The surface energy and density of states near the Fermi level shown here for 10 films with (11-20) faces are calculated values. GPAW was used, with PBEsol as the method.

| crystal | crystal structure | film | surface energy (J/m²) | DOS within 0.2 eV of the Fermi level (states/eV per atom) |
|---|---|---|---|---|
| Ti2AlC(11-20) | P6_3/mmc | 6.1 Å | 2.642 | 0.7 |
| NbVC(11-20) | P3m1 | 4.5 Å | 3.387 | 0.9 |
| TiWN2(11-20) | P-6m2 | 4.3 Å | 3.228 | 0.8 |
| Sr2AgPtAs2(11-20) | P-6m2 | 4.3 Å | 0.874 | 0.3 |
| Al3CuPt(11-20) | P3m1 | 4.2 Å | 1.416 | 0.4 |
| NbN(11-20) | WC type | 10.3 Å | 3.235 | 0.5 |
| SrGaCu2(11-20) | R-3m | 4.2 Å | 1.017 | 0.8 |
| InAuPdSn(11-20) | P3m1 | 6.3 Å | 0.949 | 0.5 |
| GePb(11-20) | P3m1 | 3.9 Å | 0.466 | 0.5 |
| Ta2C(11-20) | CdI2 type | 6.2 Å | 3.897 | 1.0 |

In general, the surface energy is higher where the density of states near the Fermi level is higher. SrGaCu2(11-20) and NbN(11-20) go against this. Although the density of states near the Fermi level of SrGaCu2(11-20) (0.8 states/eV per atom) is higher than that of NbN(11-20) (0.5 states/eV per atom), a lower surface energy is obtained for SrGaCu2(11-20): 1.017 J/m² against 3.235 J/m². The density of states near the Fermi level of Ta2C(11-20), 1.0 states/eV per atom, is the highest value in the table. At the other end, 0.3 states/eV per atom is obtained for Sr2AgPtAs2(11-20).